We calculated the net spin moment per atom and band gap of 12 crystals of three elements with HSE06 as implemented in VASP, and the table that follows reports the values obtained. The geometries entering the calculations had been obtained earlier by relaxation with PBEsol.

```
crystal,structure,net moment per atom (μB),band gap (eV)
Nb2MnO6,P4_2/mnm,0.556,1.82
Mn3InN,Pm-3m,1.915,0.00
FeHO2,C2/c,0.000,3.15
MnTeS,Pca2_1,0.340,0.00
Zr4Cr3N7,C2/m,0.572,0.00
MnAlFe2,Heusler,0.000,0.25
MnCuO2,P-1,0.000,2.06
FeSe3C,R-3c,0.394,0.00
MnPtSb,half-Heusler,1.428,0.00
TiMoTe4,P4/mmm,0.511,0.00
CrGe2Se3,Immm,0.667,0.00
NaMnH3,cubic perovskite,0.000,2.54
```

- Crystals with a larger net spin moment per atom tend to have a smaller band gap, although the trend is not strict.
- One pair that departs from this trend is Nb2MnO6 and MnTeS. Although the net spin moment per atom of Nb2MnO6 is larger (0.556 μB compared with 0.340 μB), its band gap of 1.82 eV is larger than the 0.00 eV found for MnTeS.
- If only the 3 crystals that contain iron are considered, the average net spin moment per atom is 0.131 μB, whereas the other crystals give an average of 0.665 μB.